Values of distance to the site's neighbours and change in volume per atom for 7 sulfur-doped crystals that contain arsenic. They were calculated in tblite 0.8.0 with GFN1-xTB.

| crystal | crystal structure | defect | mean distance to neighbours (Å) | change in volume (%) |
|---|---|---|---|---|
| GaAs | wurtzite | S-doped, −1.2% biaxial strain in the (0001) plane, cell of 72 atoms | 2.50 | 0.35 |
| AlInAsP | P3m1 | S-doped, cell of 36 atoms | 2.54 | 0.39 |
| Al3In2As3P2 | R3m | S-doped, cell of 30 atoms | 2.40 | 0.48 |
| GaAlAs2 | Cm | S-doped, cell of 32 atoms | 2.48 | 0.75 |
| AlIn2AsP2 | I-4m2 | S-doped, cell of 30 atoms | 2.61 | 0.77 |
| Al4Ga4As5P3 | Pm | S-doped, cell of 32 atoms | 2.46 | 1.47 |
| AlGa2AsP2 | P3m1 | S-doped, cell of 24 atoms | 2.48 | 1.73 |

For distance to the site's neighbours, the top value is 2.61 Å, for S-doped AlIn2AsP2. The bottom value is 2.40 Å, for S-doped Al3In2As3P2. There is no clear link between change in volume per atom and distance to the site's neighbours here.